This entry covers 9 germanium-doped crystals. Their change in volume per atom, density of states near the Fermi level and distance to the site's neighbours were calculated with HSE06, using the unnamed code.

```
crystal    crystal structure                      defect  change in volume (%)  DOS within 0.4 eV of the Fermi level (states/eV per atom)  mean distance to neighbours (Å)
Nb2C               CdI2 type  Ge-doped, cell of 27 atoms                 3.734                                                        0.4                            2.388
AlB2                  P6/mmm  Ge-doped, cell of 24 atoms                 2.767                                                        0.1                            2.453
WSi2                  I4/mmm  Ge-doped, cell of 27 atoms                 2.109                                                        0.2                            2.689
InP                rock salt  Ge-doped, cell of 32 atoms                 1.013                                                        0.4                            2.847
Ir                       fcc  Ge-doped, cell of 27 atoms                 0.091                                                        0.7                            2.689
TaNb3Al12               P2/m  Ge-doped, cell of 32 atoms                −0.024                                                        0.1                            2.821
Ta2GaC              P6_3/mmc  Ge-doped, cell of 32 atoms                −0.060                                                        0.3                            2.950
V2GaC               P6_3/mmc  Ge-doped, cell of 32 atoms                −0.246                                                        0.4                            2.779
ThBi                    Imma  Ge-doped, cell of 32 atoms                −0.960                                                        0.7                            3.416
```

Ge-doped ThBi has the largest distance to the site's neighbours in the table, at 3.416 Å. Ge-doped Nb2C has the smallest, at 2.388 Å. A larger distance to the site's neighbours usually goes with a smaller change in volume per atom here. This is a tendency, not a strict rule. Ge-doped InP has a larger distance to the site's neighbours than Ge-doped V2GaC, at 2.847 Å against 2.779 Å. Yet its change in volume per atom is larger, at 1.013 % against −0.246 %.